Point defects in crystals that contain arsenic: maximum gap near the Fermi level, maximum shift of a host atom and defect formation energy

The maximum gap near the Fermi level, maximum shift of a host atom and defect formation energy shown for these 17 point defects in crystals that contain arsenic come from PBEsol calculations run in VASP.

```
crystal     crystal structure                                                                        defect  max. gap near the Fermi level (eV)  max. shift of a host atom (Å)  defect formation energy (eV)
Cs2NaAsO4              P2_1/m                                                  Na vacancy, cell of 31 atoms                                3.80                           0.47                          4.20
In3AsP2                 I-4m2                                    In vacancy (next to 4 P), cell of 29 atoms                                0.34                           0.23                          4.14
AlGa2As2P               I-4m2                                                  Al vacancy, cell of 29 atoms                                1.02                           0.34                          3.67
GaInAsP            I2_12_12_1                                                  Ga vacancy, cell of 31 atoms                                0.32                           0.39                          3.49
Al2AsP                    R3m                                             As interstitial, cell of 29 atoms                                0.61                           1.08                          3.16
Ga3SbAsP                 Imm2                                             Sb interstitial, cell of 31 atoms                                0.21                           1.37                          2.92
Mg3AsP                   Pmm2                                    Mg vacancy (site 1 of 3), cell of 29 atoms                                1.17                           0.27                          2.49
AlGa3As3P                  Pm                                            Ga-on-P antisite, cell of 32 atoms                                0.39                           0.14                          2.46
AlGa2AsP2                Imm2                             As-on-Ga antisite (next to 4 P), cell of 30 atoms                                0.55                           0.15                          2.30
Mg2AsBr                   R3m                                                  As vacancy, cell of 27 atoms                                0.91                           0.88                          2.18
Cd2AsP3                    C2                                             Cd interstitial, cell of 25 atoms                                0.25                           0.28                          1.26
Al2GaAsP2                Imm2                                            As-on-P antisite, cell of 30 atoms                                1.31                           0.07                          0.28
Ga3AsP2                  P3m1                              As-on-P antisite (site 2 of 2), cell of 24 atoms                                1.16                           0.08                          0.20
Rb2Ca2SbAs               P4mm  As-on-Sb antisite, +1.5% biaxial strain in the (001) plane, cell of 24 atoms                                1.28                           0.24                         -0.12
Ga6As5P                  P3m1                              P-on-As antisite (site 1 of 5), cell of 36 atoms                                0.58                           0.07                         -0.16
AlGaIn2As4               Pmm2                                           Al-on-Ga antisite, cell of 32 atoms                                0.29                           0.01                         -0.26
RbMg2AsSe               I-4m2      Rb interstitial, −1% biaxial strain in the (001) plane, cell of 26 atoms                                0.49                           1.43                         -0.31
```

At 3.80 eV, the maximum gap near the Fermi level of the Na vacancy in Cs2NaAsO4 is the largest in the table. That of the Sb interstitial in Ga3SbAsP, at 0.21 eV, is the smallest. The maximum gap near the Fermi level does not follow the maximum shift of a host atom in any clear way here. The defects are neutral, and their energies are for atoms exchanged with the pure elements.